Calculations with EAM in LAMMPS supplied the maximum zone-centre phonon frequency without LO shift, elastic constant C11 and elastic constant C44 shown for the 14 crystals that contain aluminium in this table.

```
crystal             max. phonon at Γ, no LO shift (cm⁻¹)  C11 (GPa)  C44 (GPa)
AlCoCu2 (R3m)                                     290.45      135.9       24.2
TiTaAlMo (F-43m)                                  269.11      162.3       65.8
AlNi2W (Heusler)                                  284.23      183.0       78.0
AlFe2Co3 (P4/mmm)                                 321.37      195.9      103.1
Al6CoPt3 (P3m1)                                   340.53      114.7       21.2
Ti2AlCu (P4/mmm)                                  285.31      117.1       45.2
AlNi (R-3m)                                       372.47      255.8       58.0
AlPd3 (Cu3Au type)                                276.57      188.6       59.7
Al5Ag2 (R-3m)                                     295.62      126.5       26.0
AlNiCu3 (R3m)                                     271.73      136.2       21.4
Al5Ni2 (R-3m)                                     349.68      183.6       51.7
AlFeCu3Pd3 (P-4m2)                                278.35      163.4       60.7
Al7Pt (Fm-3m)                                     331.26      147.1       51.3
Al2Co2Cu (R-3m)                                   303.52      139.4       38.4
```

The elastic constant C44 and the elastic constant C11 move largely in step, and a higher elastic constant C11 is found mostly among the crystals whose elastic constant C44 is higher. Among the crystals that break the pattern are AlNi2W and AlNi, where a higher elastic constant C44 for AlNi2W (78.0 GPa against 58.0 GPa) goes with a lower elastic constant C11 (183.0 GPa against 255.8 GPa). Averaged over the 4 crystals that contain nickel, the elastic constant C11 is 189.7 GPa, against 149.1 GPa for the rest.